In this example, UPET 0.3.1 and PET-OMat-S were used to calculate the shear modulus, bulk modulus and mean nearest-neighbour distance for 14 crystals of space group Pmm2, and the results are collected in the table below. The column with the mean atomic mass is worked out from the formula and is not an output of the calculations.

\begin{tabular}{lrrrr}
\hline
crystal & shear modulus (GPa) & bulk modulus (GPa) & mean nearest-neighbour distance (Å) & mean atomic mass (u) \\
\hline
MnFe3 & 137.4 & 227.34 & 2.4076 & 55.6 \\
TaVCN & 186.5 & 309.14 & 2.1418 & 64.5 \\
Ni2PtSi & 35.9 & 209.95 & 2.4288 & 85.1 \\
VWC2 & 199.7 & 337.09 & 2.1544 & 64.7 \\
MnCo3 & 103.2 & 144.24 & 2.4622 & 57.9 \\
Co2NiCuPt2 & 83.3 & 189.43 & 2.5805 & 105.0 \\
Cu3SbTe4 & 9.2 & 47.74 & 2.6126 & 102.8 \\
GaInSbAs & 25.3 & 45.22 & 2.6263 & 95.3 \\
CoRh2Ir & 112.4 & 220.56 & 2.6479 & 114.2 \\
ZrHfNb2O8 & 68.8 & 162.24 & 2.0771 & 48.6 \\
Co2RhIr & 109.5 & 160.39 & 2.5613 & 103.2 \\
Ga4BiSbAs2 & 29.1 & 46.17 & 2.5824 & 94.9 \\
La2Al3In & 35.0 & 52.71 & 2.8936 & 78.9 \\
MgPbSeS & 17.9 & 33.83 & 2.6637 & 85.6 \\
\hline
\end{tabular}

As a general pattern, the shear modulus tends to be higher where the bulk modulus is higher. Some crystals may not follow it. Exceptions do occur, such as Ni2PtSi compared with MnCo3. With 209.95 GPa against 144.24 GPa, Ni2PtSi has the higher bulk modulus, but its shear modulus (35.9 GPa) is lower than that of MnCo3 (103.2 GPa). Among these crystals, VWC2 has the highest shear modulus (199.7 GPa). The lowest value, 9.2 GPa, is found for Cu3SbTe4.